# Crystals of space group P4/mmm that contain sulfur: densities of states near the Fermi level

This table lists the densities of states near the Fermi level of 6 crystals of space group P4/mmm that contain sulfur, calculated with r2SCAN in GPAW 26.7.0. Structural relaxation was carried out separately, with PBE, before the properties were computed. The mean atomic mass is not a calculated result. It follows directly from the chemical formula.

```
crystal,mean atomic mass (u),DOS within 0.2 eV of the Fermi level (states/eV per atom)
CdPbS2,95.9,0.099
Cd2TeS,96.1,0.136
NaInS,56.6,0.315
GaTlSeS,96.3,0.418
Hg2TeS,140.2,0.428
InTlSeS,107.6,0.472
```

Across the table, the density of states near the Fermi level mostly rises with the mean atomic mass, though not in every case. CdPbS2 and NaInS run against the tendency: with a mean atomic mass of 95.9 u against 56.6 u, CdPbS2 has the higher mean atomic mass, whereas its density of states near the Fermi level, 0.099 states/eV per atom against 0.315 states/eV per atom, is lower. The density of states near the Fermi level ranges from 0.099 states/eV per atom for CdPbS2 to 0.472 states/eV per atom for InTlSeS.